## Crystals of four elements: band gaps

For 15 crystals of four elements, the band gaps are given in the following table. The values were obtained from calculations with PBEsol in ABINIT 10.8.3. It should be kept in mind that the mean atomic mass follows from the formula and is not a result of the calculations.

```
crystal,mean atomic mass (u),band gap (eV)
RbLiMgF4 (P4/mmm),27.53,5.5
Na4IBr3O12 (R3),32.53,4.1
LuYAl2O6 (P-3m1),41.38,3.5
Al2GaBN4 (P3m1),23.82,3.4
Li2TiSiO5 (P4/nmm),18.87,3.4
Sr2HfTiO6 (P4/mmm),49.76,1.9
HfTiGe2O8 (I-42m),41.63,1.7
ZnCdSn2O6 (R3),51.12,1.2
AlGaTlP3 (Imm2),65.67,0.8
YScGaN3 (I4mm),40.93,0.6
YAlGa2As4 (Pm),69.38,0.2
GaBiAsP (P3m1),96.15,0.0
GaAgTeSe (Cm),96.04,0.0
HfWCN (R3m),97.09,0.0
KYIrO4 (I4mm),54.89,0.0
```

In general, the band gap tends to be smaller where the mean atomic mass is higher. This is a tendency, not a strict rule. The trend does not hold everywhere. Compared with YScGaN3, Sr2HfTiO6 has a higher mean atomic mass (49.76 u against 40.93 u), but its band gap is larger (1.9 eV against 0.6 eV). Clearly different values of band gap are obtained for LuYAl2O6 (3.5 eV) and YScGaN3 (0.6 eV), even though their mean atomic mass is nearly the same (41.38 u and 40.93 u).